Results for crystals that contain osmium: mean nearest-neighbour distance and density

The table lists mean nearest-neighbour distance and density for 12 crystals that contain osmium, calculated with LDA in Quantum ESPRESSO. Mean atomic masses come directly from the formulas, not from the calculations.

<table>
<tr><th>crystal</th><th>structure</th><th>mean nearest-neighbour distance (Å)</th><th>mean atomic mass (u)</th><th>density (g/cm³)</th></tr>
<tr><td>Li2NbOsO6</td><td>R3</td><td>1.93</td><td>39</td><td>6.53</td></tr>
<tr><td>Fe6RuOsC8</td><td>R3</td><td>1.87</td><td>45</td><td>8.74</td></tr>
<tr><td>Li2NbOsS6</td><td>R3</td><td>2.33</td><td>49</td><td>4.87</td></tr>
<tr><td>Fe3OsC4</td><td>R3</td><td>1.88</td><td>51</td><td>9.82</td></tr>
<tr><td>OsBC</td><td>P6_3mc</td><td>1.80</td><td>71</td><td>13.90</td></tr>
<tr><td>OsO2</td><td>rutile</td><td>1.93</td><td>74</td><td>11.90</td></tr>
<tr><td>Li2NbOsSe6</td><td>R3</td><td>2.46</td><td>77</td><td>6.71</td></tr>
<tr><td>Ti3RuOs2</td><td>P-3m1</td><td>2.62</td><td>104</td><td>12.39</td></tr>
<tr><td>OsSi</td><td>CsCl type</td><td>2.53</td><td>109</td><td>14.57</td></tr>
<tr><td>OsAs2</td><td>Pnnm</td><td>2.43</td><td>113</td><td>11.32</td></tr>
<tr><td>TiOs</td><td>CsCl type</td><td>2.63</td><td>119</td><td>14.08</td></tr>
<tr><td>Os2Ge3</td><td>P-4c2</td><td>2.40</td><td>120</td><td>13.20</td></tr>
</table>

With 2.63 Å, TiOs tops the table in mean nearest-neighbour distance. At the bottom is OsBC, with 1.80 Å. A larger mean nearest-neighbour distance mostly goes with a higher mean atomic mass. Compared with Os2Ge3, Ti3RuOs2 has a larger mean nearest-neighbour distance (2.62 Å, 2.40 Å) and still a lower mean atomic mass (104 u, 120 u). In a further exception, the mean nearest-neighbour distance of Li2NbOsO6 is larger than that of OsBC, 1.93 Å against 1.80 Å, while its mean atomic mass is lower, 39 u against 71 u. The mean nearest-neighbour distance grows steadily down the group (Li2NbOsO6 1.93 Å, Li2NbOsS6 2.33 Å, Li2NbOsSe6 2.46 Å). Li2NbOsSe6 and OsAs2 have nearly the same mean nearest-neighbour distance (2.46 Å, 2.43 Å) but clearly different mean atomic masses (77 u, 113 u).